This table gathers calculated values of minimum direct gap and mean nearest-neighbour distance for 14 crystals that contain lead. The calculations used r2SCAN and were run in VASP 6.6.1. The mean atomic mass is set by the formula, not by the calculations.

| crystal | structure | minimum direct gap (eV) | mean atomic mass (u) | mean nearest-neighbour distance (Å) |
|---|---|---|---|---|
| MgSc2PbO6 | Imm2 | 0.942 | 42 | 2.05 |
| ScNbPb2O6 | P4/mmm | 1.781 | 65 | 2.14 |
| Si5Ge6Pb | Cm | 0.207 | 65 | 2.42 |
| SnPbF4 | C222_1 | 3.554 | 67 | 2.20 |
| BaPbF4 | R-3m | 5.358 | 70 | 2.56 |
| Cd2PbO4 | Pbam | 0.351 | 71 | 2.21 |
| HfPbO3 | Amm2 | 3.329 | 87 | 2.10 |
| Ge4PbTe2Se3 | I4mm | 0.296 | 99 | 2.68 |
| HfPbN2 | P4/nmm | 0.997 | 103 | 2.12 |
| MgPb2Se2S | P3m1 | 1.091 | 105 | 2.88 |
| CdPb2SeS2 | I4/mmm | 1.278 | 112 | 2.80 |
| Sn3Pb4Se7 | R-3m | 0.149 | 124 | 3.03 |
| Pb5Te4Se | I4/mmm | 0.803 | 163 | 3.19 |
| Pb2SbI | P3m1 | 0.638 | 166 | 3.17 |

At the two ends of the mean nearest-neighbour distance range sit Pb5Te4Se, with 3.19 Å, and MgSc2PbO6, with 2.05 Å. Crystals with a larger mean nearest-neighbour distance tend to have a higher mean atomic mass as well. An exception appears for Si5Ge6Pb and HfPbO3, where Si5Ge6Pb has the larger mean nearest-neighbour distance (2.42 Å against 2.10 Å) but a lower mean atomic mass (65 u against 87 u).